**Crystals of space group I-42d compared by lattice parameter a and band gap**

In this section we look at 10 crystals of space group I-42d, whose lattice parameter a and band gap were calculated with PW91 in GPAW and are given in the table below.

```
crystal,a (Å),band gap (eV)
CuInS2,5.575,0.00
InCuSe2,5.865,0.00
InCuTe2,6.278,0.00
GaCuS2,5.387,0.58
MgSnN2,4.865,1.01
AlCuS2,5.340,1.65
CuBS2,5.026,1.76
MgZnO2,4.587,2.00
MgSiN2,4.624,3.50
SiO2,5.030,5.77
```

We can see a general tendency here: where the lattice parameter a is larger, the band gap is mostly smaller. The tendency does not hold for SiO2 and MgSnN2. With a larger lattice parameter a (5.030 Å against 4.865 Å), SiO2 still has a larger band gap (5.77 eV against 1.01 eV). In the table, InCuTe2 has the largest lattice parameter a and MgZnO2 the smallest, with values of 6.278 Å and 4.587 Å respectively.